Table of formation energy and lattice parameter a for crystals of the WC type that contain nitrogen

This table covers 6 crystals of the WC type that contain nitrogen. For each, it gives the formation energy and lattice parameter a. We calculated them with rSCAN in VASP.

```
crystal  formation energy (eV/atom)  a (Å)
VN                          −1.3897  2.729
WN                          −0.1954  2.853
MoN                         −0.4663  2.861
TaN                         −1.3743  2.937
NbN                         −1.3962  2.949
InN                          0.4600  3.217
```

In this set, the lattice parameter a does not follow the formation energy in any clear way. Of all crystals here, InN has the largest lattice parameter a, with 3.217 Å. At the other end is VN, with 2.729 Å. The series VN 2.729 Å, NbN 2.949 Å, TaN 2.937 Å changes one element down a group. Its lattice parameter a follows no single direction.